On the electron affinity and ionisation energy of films that contain zirconium

We calculated the electron affinity and ionisation energy of 8 films that contain zirconium with PBE, running SIESTA, and the values are set out in the table below. Before these calculations, the structures had been relaxed with a different method, PBEsol.

```
crystal           crystal structure                   film  electron affinity (eV)  ionisation energy (eV)
ZrP2(010)                      Pnma                  5.2 Å                    3.88                   3.914
SrZrO3(001)                    Pnma                  5.8 Å                    1.37                   4.938
Zr4HfSe10(10-11)               R-3m                  8.5 Å                    5.34                   5.413
BaZrS3(001)                    Pnma                 13.9 Å                    4.66                   5.600
ZrHfO4(010)                  P2_1/m                  3.6 Å                    2.25                   5.914
ZrSnS4(110)                       –  8 Å, S at the surface                    5.09                   5.979
ZrO2(100)                    Pca2_1                  5.3 Å                    3.43                   7.160
ZrGeO4(001)                  I4_1/a                  7.9 Å                    3.54                   7.314
```

Across these crystals, the ionisation energy did not follow the electron affinity in any recognisable way.